We calculated the Fermi velocity and density of states near the Fermi level of 10 crystals of space group Pmm2. The method was SCAN, and the program was VASP. The crystal structures were relaxed beforehand with r2SCAN. The mean atomic mass comes from the formula alone, not from the calculations.

```
crystal   mean atomic mass (u)  mean Fermi velocity (×10⁵ m/s)  DOS within 0.2 eV of the Fermi level (states/eV per atom)
SnGeSiC                  57.86                             8.7                                                      0.255
HfAlCoCu                 81.99                             3.9                                                      0.624
TaAlCoCu                 82.60                             3.7                                                      0.577
Ag3As                    99.63                             7.6                                                      0.302
Ag3Sb                   111.34                             9.7                                                      0.279
HgSnTeS                 119.74                             5.9                                                      0.168
CuIrWMo                 133.89                             4.2                                                      0.636
CoPtW2                  155.42                             5.0                                                      0.503
CuPtW2                  156.58                             4.3                                                      0.467
AgPtW2                  167.66                             4.7                                                      0.449
```

The table shows a trend. When the Fermi velocity is higher, the density of states near the Fermi level is mostly lower. Among the departures from this tendency is Ag3Sb. Its Fermi velocity of 9.7 ×10⁵ m/s exceeds the 5.9 ×10⁵ m/s of HgSnTeS, whereas its density of states near the Fermi level (0.279 states/eV per atom) is higher than the 0.168 states/eV per atom found for HgSnTeS. A further case does not fit either. For CuIrWMo the Fermi velocity is 4.2 ×10⁵ m/s, and for TaAlCoCu it is 3.7 ×10⁵ m/s. The Fermi velocity of CuIrWMo is therefore higher. Its density of states near the Fermi level, however, is higher: 0.636 states/eV per atom for CuIrWMo and 0.577 states/eV per atom for TaAlCoCu. The Fermi velocity ranges from 3.7 ×10⁵ m/s for TaAlCoCu to 9.7 ×10⁵ m/s for Ag3Sb. Split the table in two. The 4 crystals that contain copper have a mean Fermi velocity of 4.0 ×10⁵ m/s. The remaining ones average 6.9 ×10⁵ m/s.